Let's look at 13 crystals that contain silver. We use VASP 6.6.1 with PBEsol to calculate their mean nearest-neighbour distance, basal-plane product of resistivity and mean free path and Drude plasma energy, and the table sums them up. We work out the mean atomic mass from the formula, so it isn't a result of the calculations.

| crystal | structure | mean nearest-neighbour distance (Å) | basal-plane product of resistivity and mean free path (×10⁻¹⁶ Ω m²) | mean atomic mass (u) | Drude plasma energy (eV) |
|---|---|---|---|---|---|
| GaAg | R-3m | 2.7899 | 6.359 | 88.80 | 9.27 |
| AgAu | P4/nmm | 2.8561 | 8.281 | 152.42 | 8.66 |
| Cu5Ag | P4/mmm | 2.5200 | 7.395 | 70.93 | 8.51 |
| Ag3Au | I4/mmm | 2.8662 | 9.417 | 130.15 | 8.41 |
| AgSn3 | P-3m1 | 3.0523 | 7.664 | 116.00 | 8.12 |
| AlAg | I4_1/amd | 2.8125 | 8.091 | 67.43 | 8.03 |
| Al2CuAg2 | R3m | 2.6394 | 10.352 | 66.65 | 7.22 |
| LiAg | P-3m1 | 2.7774 | 8.287 | 57.41 | 7.17 |
| AlCu2Ag | R3m | 2.5699 | 9.923 | 65.49 | 6.88 |
| AgW2 | I4/mmm | 2.6667 | 6.776 | 158.52 | 6.81 |
| CuAgSn | R-3m | 2.5794 | 10.357 | 96.71 | 6.46 |
| SrCuAgGe2 | I-4m2 | 2.6855 | 16.463 | 80.86 | 5.69 |
| Ag2PdH2 | I4/mmm | 1.8483 | 12.062 | 64.84 | 5.10 |

When the basal-plane product of resistivity and mean free path goes up, the Drude plasma energy mostly goes down. Take Ag3Au and AgW2. The basal-plane product of resistivity and mean free path of Ag3Au is larger, 9.417 ×10⁻¹⁶ Ω m² against 6.776 ×10⁻¹⁶ Ω m², but its Drude plasma energy, 8.41 eV, is higher than that of AgW2, 6.81 eV. If we scan the Drude plasma energy column, GaAg comes out on top and Ag2PdH2 ends up at the bottom.